Band gaps of selected crystals of space group I4/mmm that contain oxygen

The following table summarizes calculated band gaps for 10 crystals of space group I4/mmm that contain oxygen. The calculations employed HSE06@PBE as implemented in GPAW 26.7.0. Prior to these calculations, all structures had been relaxed using r2SCAN. The mean atomic mass listed in the table is derived from the composition rather than from the calculations.

| crystal | band gap (eV) | mean atomic mass (u) |
|---|---|---|
| KAgO | 2.97 | 54 |
| Ba2GeO4 | 4.04 | 59 |
| Sr4P2O | 2.04 | 61 |
| Sr4As2O | 1.96 | 74 |
| CsAgO | 2.94 | 86 |
| Lu2MgO4 | 4.92 | 63 |
| Ba2SnO4 | 4.35 | 65 |
| Sr4Bi2O | 1.54 | 112 |
| ZrHf2O6 | 5.50 | 60 |
| Sr4Sb2O | 1.67 | 87 |

In general, the band gap is smaller where the mean atomic mass is higher, although the relation is not strict. A counterexample is given by Lu2MgO4 and KAgO. With a mean atomic mass of 63 u, Lu2MgO4 exceeds KAgO (54 u) in this respect, but its band gap, 4.92 eV, is larger than the 2.97 eV found for KAgO. Likewise, Ba2SnO4 does not follow the trend when compared with Sr4P2O: its mean atomic mass is higher (65 u against 61 u), whereas its band gap, at 4.35 eV, is larger than the 2.04 eV of Sr4P2O. The largest band gap in the table, 5.50 eV, belongs to ZrHf2O6, and the smallest, 1.54 eV, to Sr4Bi2O. For the 4 entries that contain strontium, the mean band gap amounts to 1.80 eV, as against 4.12 eV for the rest. Sr4P2O and ZrHf2O6 are almost identical in mean atomic mass, with 61 u and 60 u, but differ markedly in band gap: 2.04 eV against 5.50 eV.